# Results for point defects in crystals that contain oxygen: gap between filled and empty levels and maximum atomic spin moment

Using SIESTA with revPBE, I obtained the gap between filled and empty levels and maximum atomic spin moment of 17 point defects in crystals that contain oxygen, listed in the table below. Prior to these calculations, the crystal structures were relaxed with PBE.

```
crystal,crystal structure,defect,gap between filled and empty levels (eV),max. spin moment of an atom (μB)
LaYNb2O8,C2,"Nb interstitial, cell of 25 atoms",0.17,0.4
AlBi3O6,R3,"Ge-doped, cell of 30 atoms",0.45,0.3
KBe2BO3F2,R32,"Ge-doped, cell of 36 atoms",1.12,0.5
NbVO5,Cm,"O vacancy (next to 2 Nb and 1 V), cell of 27 atoms",0.25,0.9
SiO2,C2,"B-doped, cell of 24 atoms",0.35,0.4
HfTiNi2O6,R3,"Sb-doped, cell of 40 atoms",0.00,1.5
Ba2HfO4,I4/mmm,"Cu interstitial, cell of 36 atoms",0.63,0.3
ZrO2,I4_1/amd,"Zr vacancy, cell of 29 atoms",0.48,0.6
BaTiO3,P4mm,"Ti vacancy, cell of 29 atoms",0.00,0.5
HfO2,P2_1/c,"Cu-doped, cell of 24 atoms",0.04,0.4
Li2Al3AgO6,C2/m,"Li-on-Al antisite (site 1 of 2), cell of 36 atoms",0.00,0.3
Li2NiW2O8,P-1,"W vacancy, cell of 25 atoms",0.13,0.9
HfSn3O8,Pmmm,"N-doped, cell of 24 atoms",1.02,0.8
KO,P-62m,"N-doped, cell of 36 atoms",0.00,0.6
Sc2AlGaO6,R3,"Ge-doped, cell of 40 atoms",0.11,0.3
BiFeO3,R3c,"Cd-doped, cell of 30 atoms",0.00,3.8
GaInO3,R-3,"In vacancy, cell of 39 atoms",0.00,0.5
```

The gaps between filled and empty levels show no clear dependence on the maximum atomic spin moments in this table.